Crystals that contain boron: computed volume per atom, formation energy and minimum direct gap

Using CP2K 2026.2 at the LDA level, we obtain the volume per atom, formation energy and minimum direct gap of 12 crystals that contain boron, listed in the table.

```
crystal           volume per atom (Å³)  formation energy (eV/atom)  minimum direct gap (eV)
MgTiB2O6 (R-3)                    8.90                       -2.96                     3.01
MgSnB2O6 (R-3)                    9.38                       -2.53                     4.09
B6PN5 (P-62m)                     9.80                       -1.05                     0.95
B4P3N (P-43m)                     9.83                       -0.42                     0.59
AlInBN3 (P3m1)                   10.27                       -0.68                     1.17
Al3In2BN6 (Cm)                   10.91                       -1.00                     1.83
AlBN2 (P-3m1)                    11.82                       -0.74                     1.99
GaB5P2N4 (Amm2)                  11.82                       -0.42                     0.63
Ga2B2AsN3 (Pmm2)                 13.48                       -0.13                     1.42
BSbN2 (P-3m1)                    13.72                        0.33                     2.20
Ga2BP3 (P3m1)                    16.85                       -0.22                     0.94
Al2GaBAs4 (Pmm2)                 19.85                       -0.20                     0.70
```

Crystals with a larger volume per atom mostly have a higher formation energy as well. A comparison of AlBN2 and B4P3N runs against this tendency. AlBN2 has the larger volume per atom of the two (11.82 Å³ against 9.83 Å³), while its formation energy (-0.74 eV/atom) is lower than that of B4P3N (-0.42 eV/atom).

As a rule, LDA yields volumes a little below the measured ones and densities a little above them.